The table lists the densities of states near the Fermi level of 13 crystals that contain indium, which we calculate with PBE in VASP 6.6.1. We take the crystal structures as relaxed with PBEsol and do not relax them again. The column for the mean atomic mass follows from each formula and needs no calculation.

```
crystal	DOS within 0.2 eV of the Fermi level (states/eV per atom)	mean atomic mass (u)
GaIn (CsCl type)	0.41	92.27
InGeSbTe4 (I-4m2)	0.38	117.09
In2Co3Pd3Bi2 (Pmm2)	0.73	114.37
In3Ni2 (P-3m1)	0.33	92.37
In3Pb5 (P3m1)	0.56	172.56
Sc4In2SbAs (P4/mmm)	0.87	75.77
GaIn3Se4 (Cmmm)	0.39	91.26
InCuO2 (R3m)	0.38	52.59
GaInAsN (R3m)	0.10	68.37
NbInSi2 (R3m)	0.44	65.97
InAgAu (P6_3/mmc)	0.22	139.89
GaInSbP (P3m1)	0.16	84.32
YIn2Ru3 (P6/mmm)	1.02	103.63
```

In this table the mean atomic mass and the density of states near the Fermi level show no clear relation. The density of states near the Fermi level is highest for YIn2Ru3, at 1.02 states/eV per atom, and lowest for GaInAsN, at 0.10 states/eV per atom. Averaging over the 4 crystals that contain gallium, we obtain a density of states near the Fermi level of 0.27 states/eV per atom. The remaining crystals average 0.55 states/eV per atom.